Table of distance to the site's neighbours and change in volume per atom for point defects in crystals that contain indium

Listed here are 15 point defects in crystals that contain indium with their distance to the site's neighbours and change in volume per atom. These are calculated values, obtained with PET-OMat-S in UPET 0.3.1, not measurements.

| crystal | crystal structure | defect | mean distance to neighbours (Å) | change in volume (%) |
|---|---|---|---|---|
| Zr2InCo2 | P4/mbm | 12.5% Na | 2.8320 | 0.9 |
| In2PN | P-4m2 | Si-doped, cell of 32 atoms | 2.5633 | 0.5 |
| MgIn | Cmmm | Cd-doped, −2% biaxial strain in the (110) plane, cell of 32 atoms | 3.2241 | 0.5 |
| GaInP2 | R3m | Cd-doped, −1% biaxial strain in the (0001) plane, cell of 32 atoms | 2.5226 | 0.1 |
| SrAl2InSb | P3m1 | 16.7% Sn | 2.7684 | 0.1 |
| In5CuSe8 | F-43m | Cd-doped, cell of 28 atoms | 2.8107 | -0.2 |
| InTl | R-3m | Cd-doped, cell of 32 atoms | 3.3914 | -0.4 |
| InAgSe2 | I-42d | P-doped, cell of 40 atoms | 2.4735 | -0.7 |
| ScInSi2O7 | C2 | Mg-doped, cell of 44 atoms | 2.1692 | -0.7 |
| GaIn3BiAs3 | Amm2 | Si-doped, cell of 32 atoms | 2.5764 | -0.9 |
| InAuGe2N4 | I-4 | Zn-doped, cell of 32 atoms | 2.1607 | -1.1 |
| Sc2GaInN4 | R-3m | Si-doped, cell of 32 atoms | 2.0520 | -1.3 |
| Zn3In2O6 | R3m | 16.7% Al | 1.9249 | -1.9 |
| AlGaIn2As4 | I-4 | Be-doped, cell of 32 atoms | 2.3078 | -1.9 |
| InBiO3 | R3c | Ti-doped, cell of 40 atoms | 2.0738 | -2.6 |

The change in volume per atom and the distance to the site's neighbours tend to go together here. Where the change in volume per atom is larger, the distance to the site's neighbours is mostly larger as well. Si-doped In2PN and Cd-doped InTl show an exception. The change in volume per atom is larger for Si-doped In2PN (0.5 %, against -0.4 % for Cd-doped InTl), yet the distance to the site's neighbours of Si-doped In2PN is smaller: 2.5633 Å against 3.3914 Å. Averaged over the 3 crystals that contain oxygen, the change in volume per atom is -1.7 %, compared with -0.4 % for the rest.